The table below lists minimum direct gap and effective electron mass for 7 crystals that contain sulfur, calculated with r2SCAN in VASP 6.6.1. The calculations used structures previously relaxed with PBE+D3(BJ). Mean atomic mass is taken from the formula and is not an output of the calculations.

| crystal | structure | minimum direct gap (eV) | mean atomic mass (u) | electron mass (mₑ) |
|---|---|---|---|---|
| HgS | P3_221 | 1.5 | 116.33 | 0.559 |
| In6Te3Se2S | Cm | 0.4 | 105.14 | 0.082 |
| WS2 | P6_3/mmc | 2.0 | 82.65 | 0.492 |
| HfS2 | CdI2 type | 2.2 | 80.87 | 0.584 |
| SiPbCS | R3m | 0.7 | 69.84 | 0.268 |
| MoS2 | P6_3/mmc | 1.8 | 53.36 | 0.570 |
| MoS2 | R3m | 1.9 | 53.36 | 0.605 |

Values of effective electron mass range from 0.082 mₑ for In6Te3Se2S to 0.605 mₑ for MoS2 (R3m). In most pairs of crystals, the one with the larger minimum direct gap also has the larger effective electron mass. An exception: WS2 has a minimum direct gap of 2.0 eV against 1.8 eV for MoS2 (P6_3/mmc), so the larger value, but an effective electron mass of 0.492 mₑ against 0.570 mₑ, which is smaller.